# Calculated volume per atom and band gap for crystals of space group C2/c

The table below lists the volume per atom and band gap of 9 crystals of space group C2/c, as calculated with PBEsol in the unnamed code.

| crystal | volume per atom (Å³) | band gap (eV) |
|---|---|---|
| Rb | 90.26 | 0.0 |
| H2CBr2 | 18.73 | 4.2 |
| Ga | 17.92 | 0.0 |
| PdP2 | 16.39 | 0.3 |
| LaNbO4 | 13.58 | 3.6 |
| P3N5 | 12.42 | 3.5 |
| Mg2NbN3 | 12.19 | 1.3 |
| Nb2O5 | 12.00 | 2.6 |
| LaMnO3 | 11.53 | 0.0 |

For this set, the band gap and the volume per atom appear to be unrelated. Rb shows the largest volume per atom in the table (90.26 Å³), while the smallest belongs to LaMnO3 (11.53 Å³).